### Crystals that contain beryllium: volume per atom and density

In this example, 15 crystals that contain beryllium are compared. Their volume per atom and density were calculated with SevenNet-0, using SevenNet. No calculation is needed for the mean atomic mass, since it follows from the formula of each crystal.

```
crystal        structure  volume per atom (Å³)  mean atomic mass (u)  density (g/cm³)
CaTiBePb2         P4/nmm                  23.3                   102              7.3
BeCdO2              P3m1                  11.4                    38              5.6
BeIn2P2S           P-6m2                  23.1                    55              4.0
BeF2            fluorite                   8.0                    16              3.3
Be3HgSeS3           P3m1                  17.3                    50              4.8
ZnBeS2             I-42d                  17.1                    35              3.4
Be4SiGe3As4P4         Cm                  18.7                    44              3.9
HfTi3Be4Si4         P2/m                  13.1                    39              5.0
VBeFe2           Heusler                  10.4                    43              6.9
BeCd3SeS3            R3m                  23.5                    65              4.6
BeCu3Te4           P-43m                  24.7                    89              6.0
BeAl2O4             Pnma                   8.4                    18              3.6
BeGeN2             I-42d                   9.4                    27              4.9
BeSnP2             I-42d                  20.1                    47              3.9
BeFeNiSi           F-43m                   9.7                    38              6.5
```

For BeCu3Te4, the volume per atom is largest in the table, at 24.7 Å³. For BeF2, it is smallest, at 8.0 Å³. It can be seen that volume per atom and mean atomic mass mostly rise together: the crystals with a larger volume per atom usually have a higher mean atomic mass.

Not all crystals follow the trend, as ZnBeS2 and VBeFe2 show. The volume per atom is larger for ZnBeS2 (17.1 Å³ versus 10.4 Å³), but the mean atomic mass of ZnBeS2, 35 u, is lower than that of VBeFe2, 43 u. If CaTiBePb2 is compared with BeCd3SeS3, almost equal values of volume per atom are found, 23.3 Å³ and 23.5 Å³. The mean atomic mass is clearly different, though: 102 u and 65 u. If only the 4 crystals that contain sulfur are considered, a mean volume per atom of 20.2 Å³ is obtained, compared with 14.3 Å³ for the remaining crystals. Whether all of these crystals can be made is not shown by calculations of this kind, and some of them exist only on paper.